Computed electron affinity and minimum direct gap across films that contain phosphorus

Using Quantum ESPRESSO 7.5 with PBE, the electron affinity and minimum direct gap were calculated for 9 films that contain phosphorus, and the table below gives the values.

```
crystal	crystal structure	film	electron affinity (eV)	minimum direct gap (eV)
Al2GaInP4(010)	Cm	4.0 Å	3.69	2.216
AlInP2(11-20)	R3m	4.0 Å	3.67	2.150
Ga3SbAsP(11-20)	P3m1	4.1 Å	3.75	1.626
Mg2PCl(11-20)	P3m1	11.9 Å	3.45	1.564
Pb2PF(11-20)	R-3m	4.2 Å	2.97	1.465
Al4GaP5(100)	I-4	17.4 Å	4.65	1.179
Al2SbP(11-20)	R3m	16.6 Å	4.22	0.983
AlB2P3(11-20)	P3m1	8.5 Å	4.70	0.811
Ga4As3P(11-20)	R3m	6.0 Å	4.72	0.688
```

Of all the entries, Al2GaInP4(010) reaches the largest minimum direct gap and Ga4As3P(11-20) the smallest minimum direct gap, at 2.216 eV and 0.688 eV respectively. A tendency can be seen for the minimum direct gap to be smaller in crystals whose electron affinity is larger. For Al2GaInP4(010) and Pb2PF(11-20) the tendency does not hold. With 3.69 eV, the electron affinity of Al2GaInP4(010) is larger than the 2.97 eV of Pb2PF(11-20), yet its minimum direct gap, 2.216 eV, is larger than 1.465 eV.